## The minimum direct gap, volume per atom and density of crystals that contain oxygen

Here the calculated minimum direct gap, volume per atom and density are shown for 10 crystals that contain oxygen. The values come from revPBE calculations carried out in SIESTA 5.4.2.

| crystal | minimum direct gap (eV) | volume per atom (Å³) | density (g/cm³) |
|---|---|---|---|
| TiSi3O8 (P2/m) | 1.178 | 8.8 | 4.1 |
| TiO2 (C222_1) | 3.220 | 24.9 | 1.8 |
| TiCdSi2O7 (C2) | 2.890 | 11.9 | 4.2 |
| ScAlCu2O4 (P-3m1) | 2.183 | 11.9 | 4.6 |
| CaAg2O2 (C2/c) | 1.370 | 19.2 | 5.0 |
| ZnO (rock salt) | 2.197 | 10.2 | 6.6 |
| Ba2TiSnO6 (Fm-3m) | 2.319 | 14.2 | 6.3 |
| KLaHf2O6 (Amm2) | 3.769 | 14.5 | 7.2 |
| TiO2 (fluorite) | 1.779 | 9.6 | 4.6 |
| TiGeO4 (F-43m) | 4.067 | 23.7 | 2.2 |

As a general tendency, the volume per atom and the minimum direct gap rise together: crystals whose volume per atom is larger usually have a larger minimum direct gap. One exception is CaAg2O2 compared with TiCdSi2O7: its volume per atom is larger, 19.2 Å³ against 11.9 Å³, but its minimum direct gap of 1.370 eV is smaller than the 2.890 eV of TiCdSi2O7. Of the crystals in the table, TiGeO4 has the largest minimum direct gap, at 4.067 eV, and TiSi3O8 has the smallest, at 1.178 eV.